### Young's modulus, mean nearest-neighbour distance and maximum zone-centre phonon frequency without LO shift across crystals of three elements

Below are 14 crystals of three elements. For each, Young's modulus, mean nearest-neighbour distance and maximum zone-centre phonon frequency without LO shift were computed with PET-OMat-S in UPET.

| crystal | structure | Young's modulus (GPa) | mean nearest-neighbour distance (Å) | max. phonon at Γ, no LO shift (cm⁻¹) |
|---|---|---|---|---|
| ZrWTe8 | P422 | 41.0 | 2.877 | 200 |
| MnFeSe2 | P-3m1 | 117.3 | 2.496 | 223 |
| Mn3In2Co3 | P-4m2 | 96.8 | 2.701 | 246 |
| NiPtGe | Pm | 66.1 | 2.405 | 294 |
| AlCuAg | P3m1 | 86.1 | 2.619 | 309 |
| Ti3Co4Rh | R-3m | 136.5 | 2.423 | 313 |
| AlGa4As5 | I-4 | 96.6 | 2.486 | 334 |
| Ga4In3P7 | R3m | 96.1 | 2.429 | 361 |
| W3Mo2N5 | P-6m2 | 347.8 | 2.177 | 530 |
| Hf3NbC4 | Pm-3m | 433.6 | 2.303 | 583 |
| MgFe2B2 | I4/mmm | 225.5 | 2.095 | 586 |
| Ta2CrN3 | P-6 | 307.2 | 2.050 | 653 |
| HfTiC2 | P6_3mc | 116.7 | 2.049 | 695 |
| Si2PbC3 | I-4m2 | 265.8 | 1.974 | 733 |

No crystal in the table exceeds ZrWTe8 in mean nearest-neighbour distance, at 2.877 Å. None falls below Si2PbC3, at 1.974 Å. Crystals with a larger mean nearest-neighbour distance tend to have a lower maximum zone-centre phonon frequency without LO shift. Exceptions exist. Take AlGa4As5: its mean nearest-neighbour distance, 2.486 Å, is larger than that of NiPtGe, 2.405 Å. Yet its maximum zone-centre phonon frequency without LO shift, 334 cm⁻¹, is higher than that of NiPtGe, 294 cm⁻¹.